What follows is a table of density of states near the Fermi level and Fermi velocity for 8 crystals of space group P4/mmm that contain ruthenium, computed with LDA in GPAW 26.7.0. Before these calculations, the structures were relaxed with PBEsol, which is a different method from the one used for the values here. The mean atomic mass is not a result of the calculations. It follows directly from the formula.

```json
[
  {"crystal": "NiRuSi2", "DOS within 0.2 eV of the Fermi level (states/eV per atom)": 0.3, "mean Fermi velocity (×10⁵ m/s)": 4.8, "mean atomic mass (u)": 54.0},
  {"crystal": "Al2NiRu", "DOS within 0.2 eV of the Fermi level (states/eV per atom)": 0.4, "mean Fermi velocity (×10⁵ m/s)": 5.3, "mean atomic mass (u)": 53.4},
  {"crystal": "NiRuGe2", "DOS within 0.2 eV of the Fermi level (states/eV per atom)": 0.5, "mean Fermi velocity (×10⁵ m/s)": 4.2, "mean atomic mass (u)": 76.3},
  {"crystal": "Al2CoRu", "DOS within 0.2 eV of the Fermi level (states/eV per atom)": 0.6, "mean Fermi velocity (×10⁵ m/s)": 3.8, "mean atomic mass (u)": 53.5},
  {"crystal": "Hf2NiRu", "DOS within 0.2 eV of the Fermi level (states/eV per atom)": 0.7, "mean Fermi velocity (×10⁵ m/s)": 4.1, "mean atomic mass (u)": 129.2},
  {"crystal": "V2MnRu", "DOS within 0.2 eV of the Fermi level (states/eV per atom)": 0.8, "mean Fermi velocity (×10⁵ m/s)": 3.0, "mean atomic mass (u)": 64.5},
  {"crystal": "NiRu", "DOS within 0.2 eV of the Fermi level (states/eV per atom)": 1.4, "mean Fermi velocity (×10⁵ m/s)": 3.7, "mean atomic mass (u)": 79.9},
  {"crystal": "Co2NiRu", "DOS within 0.2 eV of the Fermi level (states/eV per atom)": 1.5, "mean Fermi velocity (×10⁵ m/s)": 2.8, "mean atomic mass (u)": 69.4}
]
```

The Fermi velocity is highest for Al2NiRu (5.3 ×10⁵ m/s) and lowest for Co2NiRu (2.8 ×10⁵ m/s). As a rough guide, the crystals whose density of states near the Fermi level is higher are mostly the ones whose Fermi velocity is lower. Compare Al2NiRu with NiRuSi2: the density of states near the Fermi level is 0.4 states/eV per atom for Al2NiRu and 0.3 states/eV per atom for NiRuSi2, so Al2NiRu has the higher density of states near the Fermi level. Even so, its Fermi velocity of 5.3 ×10⁵ m/s is higher than the 4.8 ×10⁵ m/s of NiRuSi2.